The values in this table are calculated density and volume per atom for 8 crystals that contain tantalum, obtained with r2SCAN+SOC as implemented in the unnamed plane-wave code. Mean atomic masses come from the formulas, not from the calculations.

| crystal | density (g/cm³) | volume per atom (Å³) | mean atomic mass (u) |
|---|---|---|---|
| LiTaO3 (R3c) | 7.46 | 10.50 | 47.2 |
| LuTaN2 (P6_3/mmc) | 13.83 | 11.53 | 96.0 |
| TaNbC2 (R-3m) | 11.06 | 11.18 | 74.5 |
| ZrTa2C3 (P-3m1) | 11.60 | 11.67 | 81.5 |
| TiTa3Si2 (Fmm2) | 11.32 | 15.82 | 107.8 |
| TaNb4C2N3 (P-6m2) | 9.25 | 11.10 | 61.9 |
| Ta3In (P4/mmm) | 14.61 | 18.69 | 164.4 |
| Ta6CN2 (P-31m) | 15.47 | 13.42 | 125.1 |

At 18.69 Å³, the volume per atom of Ta3In is the largest in the table. The smallest is that of LiTaO3, at 10.50 Å³. Across the table, the mean atomic mass tends to be higher in crystals whose volume per atom is larger. Compare ZrTa2C3 and LuTaN2: the volume per atom is 11.67 Å³ for ZrTa2C3 and 11.53 Å³ for LuTaN2, while the mean atomic mass is 81.5 u and 96.0 u. So the crystal with the larger volume per atom here has the lower mean atomic mass.